The table lists outward shift of the neighbours and gap between filled and empty levels for 18 selenium vacancies in crystals that contain sulfur. All values were obtained from r2SCAN+D3(BJ) calculations in VASP.

\begin{tabular}{lrrrr}
\hline
crystal & crystal structure & defect & mean outward shift of neighbours (Å) & gap between filled and empty levels (eV) \\
\hline
Ga4Se3S & P3m1 & Se vacancy (site 1 of 3), cell of 31 atoms & -0.18 & 0.505 \\
Hf2Sn2Se5S3 & Pm & Se vacancy (site 4 of 5), cell of 23 atoms & 0.10 & 0.000 \\
W4Se3S5 & Cm & Se vacancy (site 2 of 3), cell of 23 atoms & -0.07 & 0.567 \\
PtSnSe2S2 & P3m1 & Se vacancy (next to 3 Sn), cell of 23 atoms & -0.13 & 0.964 \\
TiSnSe2S2 & P3m1 & Se vacancy (next to 3 Ti), cell of 23 atoms & 0.26 & 0.000 \\
W2Mo2Se7S & P3m1 & Se vacancy (site 1 of 7), cell of 35 atoms & -0.08 & 0.607 \\
Mo2Se3S & P3m1 & Se vacancy (site 3 of 3), cell of 23 atoms & -0.04 & 0.103 \\
Ga8Te4Se3S & P3m1 & Se vacancy (site 1 of 3), cell of 47 atoms & -0.09 & 0.500 \\
WSeS & Pm & Se vacancy (site 4 of 4), cell of 23 atoms & -0.07 & 0.631 \\
Mo2TeSeS2 & P3m1 & Se vacancy, cell of 23 atoms & -0.02 & 0.000 \\
In4Se3S & P3m1 & Se vacancy (site 1 of 3), cell of 31 atoms & -0.25 & 0.639 \\
MoSeS & P-3m1 & Se vacancy, cell of 23 atoms & -0.06 & 0.089 \\
HfSeS & P2\_1/m & Se vacancy, cell of 23 atoms & 0.34 & 0.000 \\
HfSnSe3S & P3m1 & Se vacancy (site 2 of 3), cell of 23 atoms & 0.01 & 0.640 \\
Mo4Se7S & P3m1 & Se vacancy (site 6 of 7), cell of 35 atoms & -0.03 & 0.395 \\
W3MoSe7S & P3m1 & Se vacancy (site 2 of 7), cell of 35 atoms & -0.09 & 0.634 \\
W2Se3S & C2/m & Se vacancy (site 3 of 3), cell of 23 atoms & -0.07 & 0.517 \\
WMoSe2S2 & P3m1 & Se vacancy (site 4 of 4), cell of 35 atoms & -0.03 & 0.036 \\
\hline
\end{tabular}

We find the smallest outward shift of the neighbours for the Se vacancy in In4Se3S, -0.25 Å, and the largest for the Se vacancy in HfSeS, 0.34 Å. Crystals with a larger outward shift of the neighbours tend to have a smaller gap between filled and empty levels.

For the Se vacancy in HfSnSe3S and the Se vacancy in Ga8Te4Se3S, the trend is reversed: 0.01 Å against -0.09 Å in outward shift of the neighbours, but 0.640 eV against 0.500 eV in gap between filled and empty levels, so the gap between filled and empty levels of the Se vacancy in HfSnSe3S is larger. A mean outward shift of the neighbours of 0.15 Å is found for the 3 crystals that contain hafnium. The remaining crystals average -0.06 Å.